For 13 crystals that contain gold, the table reports minimum optical phonon frequency, maximum zone-centre phonon frequency without LO shift and mean nearest-neighbour distance as obtained from calculations with MACE-MPA-0. These calculations were carried out in MACE.

\begin{tabular}{lrrr}
\hline
crystal & min. optical phonon at Γ (cm⁻¹) & max. phonon at Γ, no LO shift (cm⁻¹) & mean nearest-neighbour distance (Å) \\
\hline
TaAu7 (Im-3m) & -61.01 & 140 & 2.870 \\
MgAu4Sn (F-43m) & -48.18 & 192 & 2.955 \\
In2Au4Pd3Sb3 (P3m1) & 11.60 & 164 & 2.746 \\
Au4SiPbSb4 (Amm2) & 11.85 & 358 & 2.669 \\
InAu9SnSb (P4mm) & 12.91 & 114 & 2.998 \\
CdAuSn (P6\_3/mmc) & 17.89 & 121 & 2.964 \\
LuYAu6 (R-3m) & 27.85 & 138 & 2.937 \\
Al2AuBi2 (C2/c) & 28.68 & 241 & 2.737 \\
Mg2CuAuSi2 (F222) & 31.13 & 310 & 2.632 \\
MnCr2AuO4 (C2/m) & 48.54 & 536 & 2.030 \\
NiAuPd2Si4 (Pm) & 48.79 & 347 & 2.405 \\
CoAuPtSn (F-43m) & 60.56 & 136 & 2.795 \\
Mn4Zn3Au (P4/mmm) & 72.28 & 211 & 2.653 \\
\hline
\end{tabular}

At 2.998 Å, the mean nearest-neighbour distance of InAu9SnSb is the largest in the set. At 2.030 Å, that of MnCr2AuO4 is the smallest. Where the mean nearest-neighbour distance is larger, the maximum zone-centre phonon frequency without LO shift is usually lower. One exception concerns MgAu4Sn and CoAuPtSn. Of the two, MgAu4Sn has the larger mean nearest-neighbour distance, at 2.955 Å compared with 2.795 Å. Its maximum zone-centre phonon frequency without LO shift of 192 cm⁻¹ is nevertheless higher than the 136 cm⁻¹ found for CoAuPtSn.

Where a frequency in the table is negative, it should be read as imaginary. The structure is then not stable in this form. Calculations of this kind do not show whether all of these crystals can be made. Some of them exist only on paper.